Below are the band gaps of 21 crystals that contain zinc. They come from HSE06 calculations in VASP 6.6.1. Structural relaxation was done separately, with rev-vdW-DF2. The mean atomic mass comes from the chemical formula, not from the calculations.

| crystal | mean atomic mass (u) | band gap (eV) |
|---|---|---|
| MnZnBr4 (P2/m) | 73.3 | 3.669 |
| Zn3Se2S (P4/nmm) | 64.4 | 2.793 |
| ZnO (rock salt) | 40.7 | 2.536 |
| CdZnS2 (P-3m1) | 60.5 | 2.470 |
| ZnCdSe2 (P-3m1) | 83.9 | 1.891 |
| ZnSnS2 (R-3m) | 62.1 | 1.657 |
| ZnHgS2 (P-3m1) | 82.5 | 1.502 |
| ZnSnO2 (C2/m) | 54.0 | 1.441 |
| Zn3GeO4 (R3m) | 41.6 | 1.340 |
| ZnSnO3 (R3m) | 46.4 | 1.215 |
| ZnHgSe2 (P-3m1) | 106.0 | 1.213 |
| Zn8SeS7 (Fmm2) | 51.7 | 1.044 |
| ZnIn2S4 (P6_3mc) | 60.5 | 1.041 |
| ZnPbTe2 (P-6m2) | 131.9 | 0.821 |
| HgZnTe2 (C2/m) | 130.3 | 0.649 |
| ZnPbSe2 (P-6m2) | 107.6 | 0.466 |
| Zn3CdS4 (P4mm) | 54.6 | 0.000 |
| ZnPbSeS (P-6m2) | 95.9 | 0.000 |
| ZnGe2SnO5 (P3m1) | 45.5 | 0.000 |
| ZnGeSeS (P-6m2) | 62.3 | 0.000 |
| ZnSnS2 (P4mm) | 62.1 | 0.000 |

ZnSnO3 and ZnHgSe2 have nearly the same band gap, 1.215 eV and 1.213 eV. Their mean atomic masses differ clearly: 46.4 u and 106.0 u. The mean atomic mass does not follow the band gap in any clear way here. The 3 crystals that contain lead have a mean band gap of 0.429 eV. The others have a mean of 1.359 eV.